For each of 17 crystals of two elements, the table shows the effective electron mass and Poisson's ratio. These figures were computed with rVV10, using the unnamed code.

```
crystal            electron mass (mₑ)  Poisson's ratio
HgI2 (P4_2/nmc)                   0.1            0.364
Ga2Se5 (C2/m)                     0.2            0.255
MgI2 (P4_2/nmc)                   0.3            0.319
GeSe (Pnma)                       0.3            0.278
Ga2S5 (C2/m)                      0.3            0.252
MgCl2 (CdI2 type)                 0.4            0.273
SiS2 (CdI2 type)                  0.4            0.234
ThSe3 (P2_1/m)                    0.4            0.296
WTe2 (P6_3/mmc)                   0.5            0.214
WSe2 (P6_3/mmc)                   0.5            0.230
BN (P6_3/mmc)                     0.6            0.227
ThS3 (P2_1/m)                     0.6            0.293
NiO2 (CdI2 type)                  0.7            0.255
CS2 (rutile)                      1.0            0.391
Se2C (Pa-3)                       1.7            0.332
CS2 (Pa-3)                        2.0            0.333
V2O5 (P-1)                        2.9            0.315
```

Among these crystals, V2O5 has the largest effective electron mass (2.9 mₑ) and HgI2 the smallest effective electron mass (0.1 mₑ). Sorted by effective electron mass, the crystals show no orderly pattern in their Poisson's ratios. Splitting the table helps here. The 3 crystals that contain carbon have a mean effective electron mass of 1.6 mₑ, the others one of 0.6 mₑ.